For 12 crystals that contain barium, the effective hole mass, effective electron mass, mean nearest-neighbour distance and density were obtained from optB88-vdW calculations in CP2K 2026.2 and are collected in the following table.

```
crystal           structure  hole mass (mₑ)  electron mass (mₑ)  mean nearest-neighbour distance (Å)  density (g/cm³)
Ba3PbS4               Pm-3m            0.25                 0.2                                3.185            4.801
BaSe              rock salt            0.44                 0.4                                3.340            4.820
Ba3GeS4               Pm-3m            0.57                 0.2                                3.148            4.076
BaS               rock salt            0.58                 0.4                                3.208            4.261
BaZrS3                 P3m1            0.94                 0.9                                2.697            4.157
BaTiS3                 P3m1            0.97                 1.0                                2.604            3.868
BaSrTi2O6              P4mm            1.20                 0.6                                2.091            5.425
BaZrO3     cubic perovskite            1.20                 0.5                                2.295            6.033
BaTiO3                 P4mm            1.20                 0.6                                2.101            5.796
BaH2                   Pnma            1.36                 0.6                                2.666            4.172
Ba3Zr2O7             I4/mmm            1.37                 0.5                                2.286            5.922
BaO2                 I4/mmm            3.07                 0.6                                1.917            5.524
```

The mean nearest-neighbour distance ranges from 1.917 Å for BaO2 to 3.340 Å for BaSe. A larger effective hole mass is generally accompanied by a smaller mean nearest-neighbour distance, although the trend is not strict. A deviation is observed for BaH2 compared with BaSrTi2O6. Its effective hole mass is larger (1.36 mₑ against 1.20 mₑ), but its mean nearest-neighbour distance (2.666 Å) is larger than that of BaSrTi2O6 (2.091 Å).